### Table of calculated minimum direct gaps for crystals that contain tin

Calculations with VASP at the HSE06 level yielded the minimum direct gaps reported below for 12 crystals that contain tin. All calculations were carried out on structures that had been relaxed beforehand using PBEsol. The mean atomic mass is not a calculated result but follows directly from the chemical formula.

| crystal | structure | mean atomic mass (u) | minimum direct gap (eV) |
|---|---|---|---|
| CdSnBiP | R3m | 118 | 0.253 |
| Si5Sn3 | P-43m | 62 | 1.143 |
| Mg2SiSnAs4 | I-4 | 62 | 1.845 |
| ZrSnO3 | cubic perovskite | 52 | 2.683 |
| GeSn3O8 | P2/m | 46 | 2.819 |
| SiSn3O8 | C2/m | 43 | 3.167 |
| TiSnPb2O6 | I4/m | 68 | 3.462 |
| SnO2 | P6_222 | 50 | 3.746 |
| TiSiSn2O8 | P-1 | 37 | 3.748 |
| Mg4TiSnO8 | P2/m | 28 | 4.507 |
| ZrSnO4 | Pc | 46 | 4.856 |
| Si3SnO8 | C2 | 28 | 5.411 |

The minimum direct gap is largest for Si3SnO8 (5.411 eV) and smallest for CdSnBiP (0.253 eV). Across the table, the mean atomic mass generally runs opposite to the minimum direct gap: where the minimum direct gap is larger, the mean atomic mass is usually lower. Not all pairs follow the trend. For TiSnPb2O6, the minimum direct gap is larger than for ZrSnO3 (3.462 eV against 2.683 eV), while the mean atomic mass of TiSnPb2O6 (68 u) is higher than that of ZrSnO3 (52 u). A further exception concerns SnO2 and SiSn3O8: although SnO2 has the larger minimum direct gap (3.746 eV against 3.167 eV), its mean atomic mass of 50 u is higher than the 43 u found for SiSn3O8. For the 9 crystals that contain oxygen, the mean minimum direct gap amounts to 3.822 eV, whereas the other crystals have a mean of 1.080 eV.